### Density and volume per atom of crystals that contain tantalum

Below are density and volume per atom of 13 crystals that contain tantalum. We calculated them with SevenNet at the SevenNet-l3i5+D3(BJ) level.

\begin{tabular}{lrr}
\hline
crystal & density (g/cm³) & volume per atom (Å³) \\
\hline
YTaBr4Cl4 (P2) & 3.938 & 30.84 \\
NaLiTa2Se6 (R32) & 6.261 & 22.96 \\
NaLiTa2S6 (R32) & 4.913 & 19.74 \\
Ta2O5 (Pbam) & 6.156 & 17.03 \\
TaNbBi2O8 (P2/c) & 7.179 & 15.80 \\
LiTaO3 (Cmcm) & 5.520 & 14.19 \\
NaTa3Zn2O10 (P4/mmm) & 6.296 & 14.12 \\
LaMg2TaO6 (C2/m) & 5.746 & 13.42 \\
KNaTaNbO6 (F-43m) & 5.604 & 12.80 \\
YTaO4 (P2/c) & 7.454 & 12.40 \\
ScTaO4 (Cmmm) & 6.681 & 12.01 \\
YScTa2O8 (C2) & 7.352 & 11.74 \\
LuTaO4 (P-4m2) & 10.650 & 10.91 \\
\hline
\end{tabular}

Of all entries, YTaBr4Cl4 has the largest volume per atom, 30.84 Å³. LuTaO4 has the smallest one, 10.91 Å³. In this table, the volume per atom tends to drop as the density rises. Compare NaLiTa2Se6 (density 6.261 g/cm³, volume per atom 22.96 Å³) with LiTaO3 (density 5.520 g/cm³, volume per atom 14.19 Å³). Here the crystal with the higher density has the larger volume per atom. NaLiTa2Se6 is denser than LiTaO3 despite its larger volume per atom. This comes down to atomic mass. Its atoms average 86.57 u, while those of LiTaO3 average 47.18 u. Mass over volume per atom gives density, so nothing else is needed to explain it. The density of NaLiTa2Se6 (6.261 g/cm³) is close to that of NaTa3Zn2O10 (6.296 g/cm³). The volume per atom, however, is 22.96 Å³ for NaLiTa2Se6 and 14.12 Å³ for NaTa3Zn2O10.